Mean nearest-neighbour distance, formation energy and density across a set of crystals of space group Fm-3m that contain gallium

We have now calculated the mean nearest-neighbour distance, formation energy and density for 7 crystals of space group Fm-3m that contain gallium, using PBE in GPAW, and the results are collected in the table. The mean atomic mass is not a calculated result. It follows directly from the formula.

```
crystal    mean nearest-neighbour distance (Å)  formation energy (eV/atom)  density (g/cm³)  mean atomic mass (u)
Mn6AlGaC2                               2.0636                     -0.1673             6.75                  45.0
GaFe3                                   2.5030                     -0.0872             8.16                  59.3
La2TiGaS6                               2.5726                     -1.3076             4.55                  58.8
Al7Ga                                   2.8715                      0.0116             3.21                  32.3
Ga3Au                                   2.8935                     -0.0629             9.04                 101.5
NaGa3                                   2.9663                     -0.0126             4.80                  58.0
GaPb3                                   3.3603                      0.0782             9.83                 172.8
```

On the whole, the mean nearest-neighbour distance follows the formation energy upward, although some crystals may not fit the trend. The trend does not hold for Mn6AlGaC2 compared with La2TiGaS6. With -0.1673 eV/atom against -1.3076 eV/atom, Mn6AlGaC2 has the higher formation energy, but its mean nearest-neighbour distance of 2.0636 Å is smaller than that of La2TiGaS6, which is 2.5726 Å. Of the crystals in the table, GaPb3 has the highest formation energy, at 0.0782 eV/atom, and La2TiGaS6 the lowest, at -1.3076 eV/atom.